Point defects in crystals that contain nitrogen: maximum gap near the Fermi level, defect formation energy, maximum shift of a host atom and outward shift of the neighbours

The table below lists the maximum gap near the Fermi level, defect formation energy, maximum shift of a host atom and outward shift of the neighbours of 8 point defects in crystals that contain nitrogen, all calculated with PBE in the unnamed plane-wave code.

```
crystal,crystal structure,defect,max. gap near the Fermi level (eV),defect formation energy (eV),max. shift of a host atom (Å),mean outward shift of neighbours (Å)
Sc8Al2GaInN12,P-1,"N vacancy (site 1 of 6), cell of 23 atoms",0.4,2.243,0.30,0.04
AlGa3In2N6,P3m1,"Al-on-In antisite (site 2 of 2), cell of 36 atoms",0.6,-3.428,0.24,-0.21
Y2AlGa2InN6,P1,"N vacancy (site 4 of 6), cell of 35 atoms",1.5,2.734,0.20,-0.07
Al2InN3,Cmc2_1,"In vacancy, cell of 47 atoms",1.3,5.669,0.21,0.19
Si9Ge3N16,P1,"Ge-on-Si antisite (site 9 of 9), cell of 28 atoms",3.7,2.546,0.10,0.08
GaAlN2,Cm,"Al-on-Ga antisite (site 1 of 3), cell of 48 atoms",2.8,-1.856,0.06,-0.05
AlN,P6_3/mmc,"N vacancy, cell of 47 atoms",2.4,2.846,0.12,-0.01
ScAl3Ga2N6,C2/m,"Ga vacancy, cell of 35 atoms",3.0,4.418,0.12,0.11
```

The outward shift of the neighbours is largest for the In vacancy in Al2InN3, at 0.19 Å, and smallest for the Al-on-In antisite in AlGa3In2N6, at −0.21 Å. In most of the table, the outward shift of the neighbours grows with the defect formation energy, so that a higher defect formation energy tends to come with a larger outward shift of the neighbours. The N vacancy in Y2AlGa2InN6 and the N vacancy in Sc8Al2GaInN12 go against the tendency. Although the defect formation energy of the N vacancy in Y2AlGa2InN6 is higher (2.734 eV versus 2.243 eV), its outward shift of the neighbours is smaller than that of the N vacancy in Sc8Al2GaInN12 (−0.07 Å versus 0.04 Å).

All defects here are neutral. Their energies are given for atoms exchanged with the pure elements.